Let's look at 7 crystals that contain lithium. We use Quantum ESPRESSO with PBEsol to calculate their formation energy and band gap, and the table sums them up. We work out the mean atomic mass from the formula, so it isn't a result of the calculations.

```
crystal,mean atomic mass (u),formation energy (eV/atom),band gap (eV)
CaLi2Ta2O7 (I4/mmm),44,-2.846,2.13
Li2MnAlO4 (Pmn2_1),20,-2.208,0.00
CaLiO2 (P4/mmm),20,-2.012,0.00
Li2AuCl3 (Cmcm),53,-1.235,1.67
Li2MoGeSe6 (R-3),66,-0.390,0.00
Li2IrS3 (C2/m),50,-0.358,0.00
Li3Ag3AsN (P3m1),54,0.053,0.00
```

Of all these crystals, CaLi2Ta2O7 shows the lowest formation energy at -2.846 eV/atom, while Li3Ag3AsN reaches 0.053 eV/atom, the highest formation energy here. When the mean atomic mass goes up, the formation energy mostly goes up with it. One exception shows up with CaLi2Ta2O7 and CaLiO2: CaLi2Ta2O7 has the higher mean atomic mass (44 u against 20 u), and still its formation energy is lower, -2.846 eV/atom against -2.012 eV/atom. Among these crystals, 3 contain oxygen. Their formation energy averages -2.355 eV/atom, compared with -0.483 eV/atom for the others. With PBEsol, we usually get band gaps smaller than the measured values.